**Crystals that contain oxygen: band gaps**

This entry holds the band gaps of 9 crystals that contain oxygen, as calculated with PBEsol+U in SIESTA. The structures used here come from earlier relaxations with HSE06. The mean atomic mass column comes from the formulas, not from the calculations.

```
crystal     structure  mean atomic mass (u)  band gap (eV)
AlCuO2       P6_3/mmc                    31          2.176
MgVO2            C2/m                    27          1.637
YAl2Cu3O6        C2/m                    36          2.085
Ba3HfTi2O9      P-3m1                    55          2.374
AlCuO2           R-3m                    31          2.099
Y2AlCu3O6        C2/m                    41          2.409
Ba3Ti2SnO9      P-3m1                    51          2.748
YCuO2            R-3m                    46          2.800
V2CuO6            P-1                    29          1.717
```

YCuO2 has the largest band gap here, at 2.800 eV, and MgVO2 the smallest, at 1.637 eV. Broadly, a higher mean atomic mass comes with a larger band gap in this table, although the pattern is not strict. Ba3HfTi2O9 and YCuO2 go against this tendency. Ba3HfTi2O9 has the higher mean atomic mass (55 u against 46 u), yet its band gap is smaller (2.374 eV against 2.800 eV).

Whether all of these crystals can be made is not something these calculations can tell. Some exist only on paper.